## Calculated Young's moduli for crystals that contain niobium

For 11 crystals that contain niobium, the Young's moduli were calculated with PET-OMat-S in UPET 0.3.1 and are given in the table. The mean atomic mass is not a calculated result but follows from the formula.

```
crystal     structure  mean atomic mass (u)  Young's modulus (GPa)
Ti2NbAl8           Cm                    37                    185
Li2NbBiO6          R3                    41                    160
NbVN2        P6_3/mmc                    43                    551
ZrHfTaNbO8       Cmm2                    56                    206
Nb5VN3             Cm                    62                    264
Nb4AsP3            C2                    67                    252
ZrTa2Nb2N5       R-3m                    71                    215
Nb2CoNi          Pmmm                    76                    110
Ta2NbN3        Pmc2_1                    83                    436
TaNbC          P2_1/m                    95                    260
TaNb3Mo2        P-3m1                   109                     88
```

The highest Young's modulus in the table is found for NbVN2 (551 GPa), the lowest for TaNb3Mo2 (88 GPa). No systematic connection between the mean atomic mass and the Young's modulus can be made out from the values listed. The mean Young's modulus is 366 GPa for the 4 crystals that contain nitrogen and 180 GPa for all others in the table.

The calculations do not indicate whether each crystal can be made, and some of those listed exist only on paper.